Using PBE as implemented in GPAW 26.7.0, we computed the minimum direct gap, surface energy and ionisation energy of 10 films with (11-20) faces. The table below summarizes these values.

| crystal | crystal structure | film | minimum direct gap (eV) | surface energy (J/m²) | ionisation energy (eV) |
|---|---|---|---|---|---|
| AlInAs2(11-20) | R3m | 6.3 Å | 0.62 | 0.6 | 5.2 |
| TlBiSe2(11-20) | R-3m | 8.6 Å | 1.37 | 0.2 | 4.7 |
| GaIn2As3(11-20) | P3m1 | 8.6 Å | 0.95 | 0.5 | 4.8 |
| AlGaInP3(11-20) | P3m1 | 6.0 Å | 0.72 | 0.8 | 5.4 |
| HgAs2O6(11-20) | P-31m | 7.4 Å | 2.22 | 0.4 | 7.1 |
| CsLaNF(11-20) | R3m | 3.9 Å | 0.96 | 0.4 | 2.2 |
| GaInSb2(11-20) | P3m1 | 6.8 Å | 0.98 | 0.3 | 4.9 |
| Ga3Sb2As(11-20) | P3m1 | 8.6 Å | 0.85 | 0.4 | 4.7 |
| Cd2TeS(11-20) | R3m | 8.9 Å | 1.38 | 0.2 | 5.6 |
| SiGe2C(11-20) | P3m1 | 7.2 Å | 0.56 | 0.6 | 4.7 |

Averaged over the 4 crystals that contain indium, the surface energy is 0.6 J/m², compared with 0.4 J/m² for the remaining ones. In general, the minimum direct gap is smaller where the surface energy is higher, although the trend is not strict. The trend does not hold for HgAs2O6(11-20) and TlBiSe2(11-20). Although the surface energy of HgAs2O6(11-20), 0.4 J/m², is higher than that of TlBiSe2(11-20), 0.2 J/m², its minimum direct gap is larger, at 2.22 eV against 1.37 eV.